For 7 crystals of space group Pmm2, I calculated the densities of states near the Fermi level with PBE in CP2K 2026.2. The results are in the table below. The crystal structures had been relaxed beforehand with PBEsol. Unlike the other columns, the mean atomic mass is taken from the formula rather than from the calculations.

| crystal | mean atomic mass (u) | DOS within 0.2 eV of the Fermi level (states/eV per atom) |
|---|---|---|
| AuMo2BiO6 | 69 | 0.400 |
| Zr5Nb | 92 | 1.134 |
| Ag7Au | 119 | 0.259 |
| Al2Cd3Pt3 | 122 | 0.315 |
| Ta5Nb | 166 | 0.990 |
| Ga2Cd3Pt3 | 133 | 0.324 |
| In2Cd3Pt3 | 144 | 0.327 |

In the table, Zr5Nb has the highest density of states near the Fermi level and Ag7Au the lowest density of states near the Fermi level, with values of 1.134 states/eV per atom and 0.259 states/eV per atom respectively. The density of states near the Fermi level does not follow the mean atomic mass in any clear way here. The mean density of states near the Fermi level is 0.322 states/eV per atom for the 3 crystals that contain cadmium, against 0.696 states/eV per atom for the rest.